**Calculated mean nearest-neighbour distance and density of states near the Fermi level of crystals that contain selenium**

The table covers 9 crystals that contain selenium. Their mean nearest-neighbour distance and density of states near the Fermi level were obtained from calculations with rev-vdW-DF2 in VASP.

| crystal | structure | mean nearest-neighbour distance (Å) | DOS within 0.2 eV of the Fermi level (states/eV per atom) |
|---|---|---|---|
| Pb3SeC | P3m1 | 2.68 | 0.4 |
| RuSe2 | CdI2 type | 2.49 | 1.3 |
| PdWSe2S2 | P2/m | 2.46 | 0.6 |
| Pt2Te2SeS | Pm | 2.57 | 0.3 |
| CuWSe4 | P2/m | 2.47 | 0.5 |
| ZrPtSe4 | P2/m | 2.59 | 0.1 |
| Zr2Pb2Te3Se3 | Amm2 | 2.80 | 0.2 |
| Cd4SnSeS4 | R3m | 2.76 | 0.1 |
| NbPtSe2S2 | P-6m2 | 2.52 | 0.7 |

A higher density of states near the Fermi level mostly goes with a smaller mean nearest-neighbour distance. The trend does not hold for RuSe2 compared with PdWSe2S2. With a density of states near the Fermi level of 1.3 states/eV per atom against 0.6 states/eV per atom, RuSe2 still has the larger mean nearest-neighbour distance, 2.49 Å against 2.46 Å. The largest mean nearest-neighbour distance belongs to Zr2Pb2Te3Se3 and the smallest mean nearest-neighbour distance to PdWSe2S2.